This table lists 9 crystals that contain calcium. For each one it gives the volume per atom, band gap and formation energy. All values were calculated with PBE in ABINIT 10.8.3.

| crystal | structure | volume per atom (Å³) | band gap (eV) | formation energy (eV/atom) |
|---|---|---|---|---|
| CaSi2 | P4_132 | 21.6 | 0.00 | -0.34 |
| CaZrSb2 | R-3m | 28.3 | 0.00 | -0.81 |
| Ca2Li2AsP | Pmm2 | 20.8 | 0.26 | -0.91 |
| SrCa2BiP | P4/mmm | 32.5 | 0.00 | -0.93 |
| Ca2SbPO6 | Fm-3m | 12.2 | 2.05 | -1.98 |
| CaCl2 | fluorite | 25.6 | 4.86 | -2.40 |
| Ca2SnO4 | Pbam | 13.4 | 2.72 | -2.45 |
| CaTi2PbO6 | I-42m | 12.0 | 1.96 | -2.68 |
| CaTi2PbO6 | I4mm | 13.4 | 2.15 | -2.70 |

Now compare the band gap with the formation energy. A larger band gap mostly comes with a lower formation energy. But look at CaCl2 and CaTi2PbO6 (I-42m). CaCl2 has the larger band gap, 4.86 eV against 1.96 eV. Yet its formation energy is higher: -2.40 eV/atom against -2.68 eV/atom. These results say nothing about whether the crystals can be made. Some of them have only been proposed on paper.